# Results for crystals of two elements: band gaps

Collected below are the band gaps of 10 crystals of two elements, obtained from GLLB-SC calculations carried out with GPAW. Relaxation of the crystal structures had been carried out with PBEsol before the present calculations. Only the mean atomic mass is independent of the calculations. It is obtained from the formula of each crystal.

| crystal | band gap (eV) | mean atomic mass (u) |
|---|---|---|
| LiO (P6_3/mmc) | 4.4 | 11.47 |
| B6As (R-3m) | 3.8 | 19.97 |
| Al2S3 (R-3c) | 4.3 | 30.03 |
| Al2S3 (Cc) | 5.1 | 30.03 |
| MgCl2 (rutile) | 8.5 | 31.74 |
| ZnP2 (P4_12_12) | 2.4 | 42.44 |
| ZnS (zinc blende) | 3.7 | 48.72 |
| Si7Sn3 (Imm2) | 0.6 | 55.27 |
| OsAs2 (Pnnm) | 1.2 | 113.36 |
| InI (Cmcm) | 1.6 | 120.86 |

Within this set, MgCl2 shows the largest band gap and Si7Sn3 the smallest. Where the mean atomic mass is higher, the band gap is usually smaller. A comparison of MgCl2 with B6As runs the other way. With 31.74 u against 19.97 u, the mean atomic mass of MgCl2 is higher, while its band gap, 8.5 eV against 3.8 eV, is larger. In the case of InI and Si7Sn3, the trend fails as well. With 120.86 u, the mean atomic mass of InI is higher than that of Si7Sn3 (55.27 u), whereas the band gap of InI, at 1.6 eV, is larger than the 0.6 eV of Si7Sn3.